# Mean nearest-neighbour distance and ionisation energy of films with (100) faces

For 8 films with (100) faces we computed the mean nearest-neighbour distance and ionisation energy with PBE in CP2K, and the results are collected in the table.

```
crystal,crystal structure,film,mean nearest-neighbour distance (Å),ionisation energy (eV)
ZrO2(100),–,"9 Å, Zr at the surface",2.067,5.1
HfO2(100),P4_2/nmc,9.0 Å,2.043,5.2
K5Br2Cl3(100),C2/m,6.6 Å,2.995,5.2
NbGaO4(100),Cmmm,9.8 Å,1.921,6.9
YTaO4(100),I-4m2,4.0 Å,1.954,7.0
HfTiO4(100),I-4m2,3.9 Å,1.900,7.3
TiO2(100),P4_2/mnm,9.2 Å,1.854,7.7
GeO2(100),rutile,6.6 Å,1.875,8.4
```

The ionisation energy and the mean nearest-neighbour distance broadly run against each other here. Where the ionisation energy is higher, the mean nearest-neighbour distance is mostly smaller. Compare K5Br2Cl3(100) with ZrO2(100). Although K5Br2Cl3(100) has a higher ionisation energy (5.2 eV versus 5.1 eV), its mean nearest-neighbour distance is larger (2.995 Å versus 2.067 Å).